## Crystals of two elements: calculated formation energy and volume per atom

What follows is a table of 10 crystals of two elements with their formation energy and volume per atom, each value calculated with PBEsol in VASP 6.6.1.

```
crystal          formation energy (eV/atom)  volume per atom (Å³)
LiBi2 (Cmcm)                         −0.203                26.715
LaAs2 (Cmce)                         −1.023                24.122
ZrHf (P-3m1)                          0.010                22.014
Ga4Pt (I4/mmm)                       −0.302                18.032
Ga4Cu (Im-3m)                         0.063                17.712
Al5Rh (R-3c)                         −0.285                14.946
Ir3Ru7 (P-6m2)                       −0.001                13.560
Cu3Ru5 (Im-3m)                        0.529                12.893
NiPd (I4_1/amd)                       0.045                12.622
CoCu (R-3m)                           0.141                10.860
```

The formation energy and the volume per atom broadly run against each other here, so that a higher formation energy usually comes with a smaller volume per atom. ZrHf and Al5Rh go against the trend. With a formation energy of 0.010 eV/atom, ZrHf lies above Al5Rh at −0.285 eV/atom, while its volume per atom is larger, at 22.014 Å³ against 14.946 Å³. LiBi2 is likewise out of line when set next to Ga4Pt. It has the higher formation energy of the two (−0.203 eV/atom, against −0.302 eV/atom for Ga4Pt), while its volume per atom of 26.715 Å³ is larger than the 18.032 Å³ found for Ga4Pt. The 3 crystals that contain copper have a mean volume per atom of 13.822 Å³, while the others average 18.859 Å³. No crystal in the table has a volume per atom above that of LiBi2, which is 26.715 Å³, or below that of CoCu, which is 10.860 Å³.